### Calculated densities of states near the Fermi level of crystals of two elements

The table lists the densities of states near the Fermi level of 7 crystals of two elements, calculated with PBEsol in VASP. The geometries came from an earlier relaxation with PBE. Unlike the other columns, the mean atomic mass came from the formula rather than from the calculations.

```
crystal           DOS within 0.2 eV of the Fermi level (states/eV per atom)  mean atomic mass (u)
WSi2 (I4/mmm)                                                           0.1                 80.00
CuSn4 (Ccce)                                                            0.5                107.68
VAs (Pnma)                                                              0.6                 62.93
TiCo (CsCl type)                                                        1.0                 53.40
WPb2 (P6_222)                                                           0.7                199.41
HfSi (Pnma)                                                             0.2                103.29
RhPb2 (I4/mcm)                                                          0.6                172.44
```

Across the table, the density of states near the Fermi level ranged from 0.1 states/eV per atom for WSi2 to 1.0 states/eV per atom for TiCo. The mean atomic mass and the density of states near the Fermi level showed no evident connection across these crystals.